We calculated the formation energy and mean nearest-neighbour distance of 12 crystals that contain tungsten. The calculations used PBEsol and were run in Quantum ESPRESSO 7.5.

| crystal | structure | formation energy (eV/atom) | mean nearest-neighbour distance (Å) |
|---|---|---|---|
| Ti2WN3 | P-3m1 | −1.347 | 2.105 |
| Nb3W2Mo2 | Fmm2 | −0.034 | 2.723 |
| BaWMoPbO8 | I-4 | −2.266 | 1.931 |
| TaW2Si3Ge3 | I4mm | −0.267 | 2.647 |
| TaWSi3Ge | Cm | −0.392 | 2.632 |
| Hf2W3N5 | R-3m | −0.745 | 2.184 |
| TiAl2WSn2 | Cc | −0.016 | 2.699 |
| CdCuW2O8 | P2 | −1.721 | 1.889 |
| ZrNbW2N2 | Amm2 | −0.690 | 2.074 |
| W3MoO12 | P4 | −2.151 | 1.824 |
| RuWO5 | I4mm | −1.373 | 1.851 |
| W3MoSi8 | Immm | −0.488 | 2.592 |

Crystals with a higher formation energy mostly have a larger mean nearest-neighbour distance as well. An exception to the trend: RuWO5 has a higher formation energy than BaWMoPbO8 (−1.373 eV/atom against −2.266 eV/atom), but a smaller mean nearest-neighbour distance (1.851 Å against 1.931 Å). The mean formation energy is −1.878 eV/atom for the 4 crystals that contain oxygen, and −0.497 eV/atom for the others.

The calculations give no answer on whether all these crystals can be made. Some of them are only hypothetical.